## Data set of elastic constant C11, density and shear modulus for crystals with the cubic Laves structure

The table below contains 10 crystals with the cubic Laves structure. For each of them it gives the elastic constant C11, density and shear modulus, which were calculated with SevenNet-0 using SevenNet 0.13.0.

| crystal | C11 (GPa) | density (g/cm³) | shear modulus (GPa) |
|---|---|---|---|
| ZrV2 | 145.10 | 6.43 | 2 |
| MgZn2 | 65.97 | 5.09 | 11 |
| ScAl2 | 134.20 | 3.01 | 32 |
| KSn2 | 40.50 | 4.69 | 11 |
| NaBi2 | 28.73 | 7.04 | 4 |
| TaFe2 | 219.16 | 12.44 | 48 |
| HfZn2 | 154.04 | 10.32 | 29 |
| Co2Mo | 329.90 | 9.67 | 64 |
| ZrZn2 | 152.97 | 7.23 | 29 |
| ThIr2 | 223.20 | 17.83 | 28 |

The density ranges from 3.01 g/cm³ for ScAl2 to 17.83 g/cm³ for ThIr2. In most cases, a crystal whose elastic constant C11 is higher also has a density that is higher, although there are exceptions. Not every pair follows the trend. ScAl2, whose elastic constant C11 is higher than that of NaBi2 (134.20 GPa versus 28.73 GPa), has a density of 3.01 g/cm³, which is lower than the 7.04 g/cm³ found for NaBi2.